## Calculated birefringence, static permittivity and Young's modulus for crystals of space group I-4

The following table gives the birefringence, static permittivity and Young's modulus for 7 crystals of space group I-4. These values come from PBEsol calculations carried out in VASP. Whether each of these crystals can be synthesised is not established by such calculations. Some of them exist only on paper.

\begin{tabular}{lrrr}
\hline
crystal & birefringence, extraordinary less ordinary index & static relative permittivity & Young's modulus (GPa) \\
\hline
ScSbO4 & 0.00 & 4.7 & 13 \\
MgZn4S5 & 0.00 & 8.5 & 79 \\
Sr2WMoO8 & 0.01 & 9.6 & 86 \\
Zn2AlPN4 & -0.04 & 9.7 & 278 \\
Ba2WMoO8 & 0.00 & 9.7 & 67 \\
Ca2WMoO8 & 0.02 & 11.8 & 89 \\
ZrHfGe2O8 & -0.06 & 18.1 & 252 \\
\hline
\end{tabular}

Where the Young's modulus is higher, the static permittivity is usually higher too. Sr2WMoO8 departs from this trend. Its Young's modulus is higher than that of Ba2WMoO8 (86 GPa against 67 GPa), yet its static permittivity is lower (9.6 against 9.7). The static permittivity is highest for ZrHfGe2O8 (18.1) and lowest for ScSbO4 (4.7).